**Point defects in crystals that contain scandium and their calculated maximum atomic spin moment, gap between filled and empty levels and maximum shift of a host atom**

The following table gives calculated values of maximum atomic spin moment, gap between filled and empty levels and maximum shift of a host atom for 9 point defects in crystals that contain scandium. The calculations were carried out in the unnamed code at the r2SCAN+D3(BJ)-ATM level.

```
crystal    crystal structure                                               defect  max. spin moment of an atom (μB)  gap between filled and empty levels (eV)  max. shift of a host atom (Å)
ScRh               CsCl type                         Rh vacancy, cell of 31 atoms                             0.057                                       0.0                           0.04
ScInCdO4                 R3m                         Cd vacancy, cell of 48 atoms                             0.501                                       0.2                           0.11
ScAl3N4                Pm-3m  N vacancy (next to 4 Al and 2 Sc), cell of 31 atoms                             0.079                                       0.0                           0.19
ScGaCu2O4              P-3m1                         Ga vacancy, cell of 31 atoms                             0.234                                       0.0                           0.22
ScGa2N3               P6_3mc           Ga vacancy (site 1 of 2), cell of 47 atoms                             0.632                                       0.4                           0.23
ScAl3O6                   R3           Al vacancy (site 2 of 3), cell of 39 atoms                             0.517                                       0.1                           0.25
Sc2AlInO6                 R3                         Al vacancy, cell of 39 atoms                             0.540                                       0.4                           0.35
ScGaIn2O6                 R3                         Sc vacancy, cell of 39 atoms                             0.594                                       0.4                           0.35
ScAlIn2O6              P-6m2                         Sc vacancy, cell of 39 atoms                             0.676                                       0.3                           0.63
```

Of all the crystals listed, the Sc vacancy in ScAlIn2O6 shows the largest maximum atomic spin moment (0.676 μB) and the Rh vacancy in ScRh the smallest (0.057 μB). Crystals with a larger maximum atomic spin moment tend to have a larger gap between filled and empty levels as well, although the trend is not strict. Not all crystals follow the trend, as the Sc vacancy in ScAlIn2O6 and the Al vacancy in Sc2AlInO6 show. The maximum atomic spin moment is larger for the Sc vacancy in ScAlIn2O6 (0.676 μB versus 0.540 μB), but the gap between filled and empty levels of the Sc vacancy in ScAlIn2O6, 0.3 eV, is smaller than that of the Al vacancy in Sc2AlInO6, 0.4 eV. If only the 4 crystals that contain indium are considered, the average maximum atomic spin moment is 0.578 μB, whereas the other crystals give an average of 0.304 μB.